Table lists 9 point defects in crystals that contain gallium with distance to the site's neighbours and change in volume per atom, calculated with PET-OMAD-S in UPET 0.3.1.

| crystal | crystal structure | defect | mean distance to neighbours (Å) | change in volume (%) |
|---|---|---|---|---|
| AlGaIn2Sb4 | P3m1 | Zn-doped, −2.4% biaxial strain in the (0001) plane, cell of 32 atoms | 2.5937 | -0.69 |
| AlGa2Sb2P | P3m1 | Ge-doped, cell of 24 atoms | 2.6372 | 0.11 |
| GaIn2P3 | Imm2 | Zn-doped, cell of 30 atoms | 2.3642 | -0.17 |
| GaIn3N4 | P-43m | Mg-doped, cell of 32 atoms | 2.0897 | 0.90 |
| Al5GaAs6 | Pmm2 | C-doped, cell of 24 atoms | 2.0152 | -4.95 |
| AlGa2InSb4 | Pmm2 | 25% Ge | 2.5744 | -5.04 |
| GaAs | zinc blende | 3.7% Ge | 2.4667 | 0.10 |
| Ta4GaSe8 | F-43m | 25% Nb | 2.7609 | 0.22 |
| GaCuSe2 | I-42d | Zn-doped, cell of 32 atoms | 2.4280 | -0.38 |

No clear relation between change in volume per atom and distance to the site's neighbours in this table.